Calculated transverse speed of sound, band gap and shear modulus of crystals that contain selenium

Calculated values of transverse speed of sound, band gap and shear modulus for 12 crystals that contain selenium are collected in the table. The calculations used PBE in GPAW. Only the formula is needed for the mean atomic mass, so this column is not a calculated result.

```
crystal    structure  transverse speed of sound (km/s)  band gap (eV)  mean atomic mass (u)  shear modulus (GPa)
CdPb3Se4       Pm-3m                               1.8            0.0                 131.2                   26
Hg4Te3Se       P-43m                               1.3            0.0                 158.0                   13
Pb4Se3S        Pm-3m                               1.9            0.3                 137.2                   27
GeSnTeSe         R3m                               1.9            0.4                  99.5                   22
Al2CdSe4      spinel                               2.3            1.3                  68.9                   26
AlGaSe3           Cc                               2.1            1.3                  66.7                   19
Li3PSe4        I-42m                               1.8            1.9                  46.0                   10
BaSe       rock salt                               2.1            2.0                 108.2                   21
Ca2SeS        P4/mmm                               3.3            2.2                  47.8                   35
LiGaSeS   I2_12_12_1                               2.4            2.4                  46.9                   20
Si2Se3S           C2                               2.1            2.4                  54.2                   15
Mg3Se2S        I-4m2                               2.5            2.7                  43.8                   17
```

Crystals with a larger band gap mostly have a higher transverse speed of sound as well, though not without exceptions. Against the trend, the transverse speed of sound of Li3PSe4 (1.8 km/s) is lower than that of Pb4Se3S (1.9 km/s), even though the band gap of Li3PSe4 is larger, 1.9 eV against 0.3 eV.

BaSe and Al2CdSe4 also go against the tendency. The band gap of BaSe is larger, 2.0 eV compared with 1.3 eV, but the transverse speed of sound of BaSe is lower, 2.1 km/s compared with 2.3 km/s. On average, the transverse speed of sound is 2.4 km/s for the 5 crystals that contain sulfur and 1.9 km/s for the others.